Computed minimum direct gaps of selected crystals that contain iodine

We report calculated minimum direct gaps for 8 crystals that contain iodine. Calculations used rSCAN in GPAW 26.7.0. Crystal structures were relaxed beforehand with PBE+D3(BJ). The mean atomic mass is not a calculated quantity. It follows directly from the chemical formula.

| crystal | minimum direct gap (eV) | mean atomic mass (u) |
|---|---|---|
| Mg2AsI (R3m) | 1.3 | 62.61 |
| CuI (P3m1) | 2.0 | 95.22 |
| CuAgI2 (P2_1/m) | 1.5 | 106.30 |
| YIO (P4/nmm) | 4.1 | 77.27 |
| MgI2 (CdI2 type) | 4.5 | 92.70 |
| Sb2I3Cl3 (P31m) | 2.4 | 91.32 |
| Zn2AsI (R3m) | 0.8 | 83.15 |
| MgZnI4 (P2/m) | 2.8 | 99.55 |

Among the listed crystals, minimum direct gap is largest for MgI2 (4.5 eV) and smallest for Zn2AsI (0.8 eV). Minimum direct gap varies independently of mean atomic mass across the listed crystals, as far as the table shows. For MgI2 and Sb2I3Cl3, mean atomic mass agrees closely (92.70 u against 91.32 u), but minimum direct gap does not (4.5 eV against 2.4 eV).